The table holds 13 crystals that contain tantalum with their electron–phonon coupling constant and Debye temperature, all calculated with PBEsol using the unnamed plane-wave code.

| crystal | electron–phonon coupling λ | elastic Debye temperature (K) |
|---|---|---|
| TaIr3 (Cu3Au type) | 0.20 | 438.2 |
| TaWSi2Ge2 (Amm2) | 0.23 | 514.1 |
| Ti2TaSi6 (C222) | 0.23 | 666.4 |
| Zr2TaGe6 (C222) | 0.31 | 443.7 |
| TaNbW2 (Cmm2) | 0.35 | 316.1 |
| TaNb4C2N3 (P-6m2) | 0.36 | 673.5 |
| HfTaSi (Ima2) | 0.37 | 400.6 |
| TaMoN2 (Pmm2) | 0.50 | 620.9 |
| TaW3 (P4_2/mmc) | 0.50 | 324.4 |
| Ta3W (P4/mmm) | 0.65 | 265.2 |
| TaPt3 (Cu3Au type) | 0.89 | 268.0 |
| Ta2Nb (CdI2 type) | 0.91 | 268.0 |
| TaNb (P4/mmm) | 1.09 | 251.1 |

On the whole the electron–phonon coupling constant falls as the Debye temperature rises, with some exceptions. TaNb4C2N3 and TaIr3 do not fit the trend: Debye temperature 673.5 K against 438.2 K, yet electron–phonon coupling constant 0.36 against 0.20, so the electron–phonon coupling constant of TaNb4C2N3 is larger. I get the smallest electron–phonon coupling constant for TaIr3 (0.20) and the largest electron–phonon coupling constant for TaNb (1.09).